The table below lists the minimum direct gap, effective hole mass and effective electron mass of 7 crystals of three elements, all calculated with PBE+rVV10L+U in VASP 6.6.1. Before these calculations, the structures were relaxed with PBEsol, which is a different method from the one used for the values here.

| crystal | structure | minimum direct gap (eV) | hole mass (mₑ) | electron mass (mₑ) |
|---|---|---|---|---|
| CdGeN2 | R-3m | 1.0 | 0.60 | 0.1 |
| ZnGeN2 | R-3m | 1.3 | 0.68 | 0.3 |
| Na5Br2Cl3 | Immm | 4.3 | 1.28 | 0.4 |
| MgGeN2 | R-3m | 2.9 | 0.71 | 0.4 |
| Si3GeO8 | C2 | 4.5 | 2.48 | 0.6 |
| Si3SnO8 | C2 | 3.5 | 3.76 | 0.7 |
| TiSi3O8 | C2 | 5.0 | 2.87 | 5.7 |

Of the crystals in the table, TiSi3O8 has the largest minimum direct gap (5.0 eV) and CdGeN2 the smallest minimum direct gap (1.0 eV). The effective electron mass and the minimum direct gap mostly move together in this table, with a larger effective electron mass usually meaning a larger minimum direct gap. An example that does not fit is Si3SnO8, whose effective electron mass of 0.7 mₑ is larger than the 0.4 mₑ of Na5Br2Cl3, while its minimum direct gap, at 3.5 eV, is smaller than the 4.3 eV of Na5Br2Cl3. The 3 crystals that contain nitrogen have a mean minimum direct gap of 1.7 eV, the others one of 4.3 eV.